## Table of lattice parameters a for crystals of space group P3m1 that contain carbon

The table below lists the lattice parameters a of 14 crystals of space group P3m1 that contain carbon, calculated with rev-vdW-DF2 in Quantum ESPRESSO 7.5. The mean atomic mass in the table is not a result of the calculations. It follows directly from the chemical formula.

```
crystal      a (Å)  mean atomic mass (u)
Si5GeC4       3.06                 26.11
SiGe7C8       2.99                 39.54
SiGe2C        3.11                 46.34
Si4GePb2C5    3.20                 54.95
Ti2Ge2SnC     3.14                 61.95
Si4Ge3Pb2C3   3.42                 65.06
Zr2Ge2SnC     3.30                 76.40
ZrPbCO        3.76                 81.61
Ge2PbC        3.25                 91.12
HfC           3.20                 95.25
Ge2Sn3Pb3C4   3.69                 97.59
Ge2Sn2Pb3C3   3.67                104.03
Hf2Ge2SnC     3.27                105.49
SiPb4C3       3.73                111.61
```

The lattice parameter a ranges from 2.99 Å for SiGe7C8 to 3.76 Å for ZrPbCO. Crystals with a larger lattice parameter a tend to have a higher mean atomic mass as well. Not every pair fits. Take ZrPbCO (lattice parameter a 3.76 Å, mean atomic mass 81.61 u) and Hf2Ge2SnC (lattice parameter a 3.27 Å, mean atomic mass 105.49 u): ZrPbCO has the larger lattice parameter a, yet its mean atomic mass is lower. Look at the series Ti2Ge2SnC 3.14 Å, Zr2Ge2SnC 3.30 Å, Hf2Ge2SnC 3.27 Å. One element goes down its group, and the lattice parameter a does not change in one direction only. Among the crystals in the table, 7 contain lead. Their mean lattice parameter a is 3.53 Å, compared with 3.15 Å for all others.